**Density, formation energy and volume per atom of crystals of two elements from calculation**

For 10 crystals of two elements, the following table gives the density, formation energy and volume per atom. These values come from calculations with r2SCAN, carried out in VASP 6.6.1. Mean atomic mass is included for comparison, but it comes from the formula and not from the calculations.

```
crystal               density (g/cm³)  formation energy (eV/atom)  volume per atom (Å³)  mean atomic mass (u)
Cu2Ge (antifluorite)            7.454                      0.1485                  14.8                  66.6
BiTe (P6_3/mmc)                 6.756                      0.1351                  41.4                 168.3
CrW7 (C2/m)                    18.235                      0.0750                  15.2                 167.4
Rh3Ru (Cu3Au type)             12.410                      0.0399                  13.7                 102.5
Ti9Nb (P-6m2)                   4.994                      0.0325                  17.4                  52.4
VSi2 (I4/mmm)                   4.717                     -0.3841                  12.6                  35.7
NbRh (P4/mmm)                  10.400                     -0.4597                  15.6                  97.9
Ca2In (Pnma)                    3.348                     -0.4656                  32.2                  65.0
Hf6C5 (C2/m)                   12.565                     -1.1270                  13.6                 102.8
MgCl2 (Pna2_1)                  1.866                     -2.0502                  28.2                  31.7
```

If we order the crystals by density, we see that those with a higher density mostly also have a higher mean atomic mass, though not in every case. Rh3Ru and BiTe run against this tendency. Rh3Ru has the higher density (12.410 g/cm³ against 6.756 g/cm³), while its mean atomic mass of 102.5 u is lower than the 168.3 u of BiTe. Density is the mean atomic mass divided by the volume per atom, and this explains why BiTe is less dense than Rh3Ru despite its heavier atoms. Those atoms take up more room, 41.4 Å³ as opposed to 13.7 Å³, and the larger volume outweighs the higher mass. Of all the crystals in the table, CrW7 has the highest density, at 18.235 g/cm³, whereas MgCl2 has the lowest density, at 1.866 g/cm³.